We calculate the mean nearest-neighbour distance and formation energy of 16 crystals of space group P-6m2 that contain gold with PBEsol, running VASP, and collect the results in this table.

\begin{tabular}{lrr}
\hline
crystal & mean nearest-neighbour distance (Å) & formation energy (eV/atom) \\
\hline
AlAu2BC2 & 2.1270 & 0.918 \\
In3Cu4Au & 2.6146 & 0.189 \\
Ag2AuBi & 2.8739 & 0.158 \\
InAu4Bi & 2.8268 & 0.037 \\
InAgAu4 & 2.7268 & -0.058 \\
Ag3Au3Sn2 & 2.9261 & -0.072 \\
Cu3AuSn4 & 2.6043 & -0.113 \\
In2Ag3Au3 & 2.9055 & -0.119 \\
CuAuSn2 & 2.6363 & -0.160 \\
Mg3Au & 2.8634 & -0.200 \\
Al5CuAu4 & 2.6470 & -0.213 \\
AlAu2Sn & 2.7083 & -0.254 \\
RbGa6Au4 & 2.7308 & -0.264 \\
Mg4AuAs3 & 2.6976 & -0.266 \\
KIn6Au4 & 2.8851 & -0.283 \\
Ga2AgAuO4 & 2.0181 & -1.288 \\
\hline
\end{tabular}

The table's largest mean nearest-neighbour distance belongs to Ag3Au3Sn2 (2.9261 Å), its smallest to Ga2AgAuO4 (2.0181 Å). The formation energy varies without any clear dependence on the mean nearest-neighbour distance.